Calculations with PET-OMat-S in UPET gave the maximum zone-centre phonon frequency without LO shift and volume per atom of 16 crystals of space group P-4m2 that contain sulfur. The table shows the results.

| crystal | max. phonon at Γ, no LO shift (cm⁻¹) | volume per atom (Å³) |
|---|---|---|
| Ba3Sr3Pb2S2 | 266.2 | 41.04 |
| Ba3Sr3Sn2S2 | 279.2 | 40.31 |
| Cd2TeS | 220.9 | 30.99 |
| Mg4TeSeS2 | 355.4 | 26.59 |
| Zn2TeS | 247.4 | 24.68 |
| Zn4TeSeS2 | 295.4 | 23.24 |
| CdZnS2 | 291.5 | 23.02 |
| PtSnS4 | 341.6 | 22.79 |
| BeSnS2 | 499.2 | 21.79 |
| CdCuS2 | 281.3 | 21.57 |
| Nb3SnS8 | 371.3 | 20.08 |
| HfMoS4 | 370.4 | 19.03 |
| HfWS4 | 388.7 | 18.93 |
| HfVS4 | 379.7 | 18.90 |
| TiMoS4 | 383.3 | 18.02 |
| Hf2SiGeS2 | 316.6 | 17.09 |

The volume per atom is largest for Ba3Sr3Pb2S2, at 41.04 Å³. It is smallest for Hf2SiGeS2, at 17.09 Å³. In most cases, a higher maximum zone-centre phonon frequency without LO shift comes with a smaller volume per atom.

An exception is BeSnS2. Its maximum zone-centre phonon frequency without LO shift of 499.2 cm⁻¹ is higher than the 316.6 cm⁻¹ of Hf2SiGeS2. Its volume per atom of 21.79 Å³ is larger than the 17.09 Å³ of Hf2SiGeS2. Mg4TeSeS2 and CdCuS2 also break the trend. Mg4TeSeS2 has the higher maximum zone-centre phonon frequency without LO shift, 355.4 cm⁻¹ compared with 281.3 cm⁻¹. But its volume per atom, 26.59 Å³, is larger than the 21.57 Å³ of CdCuS2. The 4 crystals that contain hafnium have a mean volume per atom of 18.49 Å³. The others have a mean of 26.18 Å³.